Mean nearest-neighbour distance, density and density of states near the Fermi level of elemental crystals

For 9 elemental crystals, the mean nearest-neighbour distance, density and density of states near the Fermi level were computed at the r2SCAN level with VASP 6.6.1. The table gives the results.

\begin{tabular}{lrrrr}
\hline
crystal & structure & mean nearest-neighbour distance (Å) & density (g/cm³) & DOS within 0.2 eV of the Fermi level (states/eV per atom) \\
\hline
S & C2/m & 2.2516 & 2.7 & 0.4 \\
S & Pm-3m & 2.5680 & 3.1 & 0.4 \\
Ir & Fd-3m & 2.6831 & 20.7 & 1.7 \\
Pd & Fd-3m & 2.7084 & 11.2 & 1.5 \\
Ti & Ibam & 2.7445 & 4.6 & 1.0 \\
Hf & Ibam & 2.9865 & 13.2 & 0.8 \\
Cd & bcc & 3.0611 & 8.5 & 0.4 \\
Bi & bcc & 3.4333 & 11.1 & 0.6 \\
Th & bcc & 3.4782 & 11.9 & 1.5 \\
\hline
\end{tabular}

Ir reaches the highest density in the table (20.7 g/cm³), while S (C2/m) has the lowest (2.7 g/cm³). In most pairs of crystals, the one with the higher density of states near the Fermi level also has the higher density. Pd and Hf go against this tendency. Pd has the higher density of states near the Fermi level (1.5 states/eV per atom against 0.8 states/eV per atom), yet its density, 11.2 g/cm³, is lower than that of Hf, 13.2 g/cm³. Likewise, Ti has a higher density of states near the Fermi level than Bi (1.0 states/eV per atom against 0.6 states/eV per atom), and still its density is lower: 4.6 g/cm³ for Ti, 11.1 g/cm³ for Bi.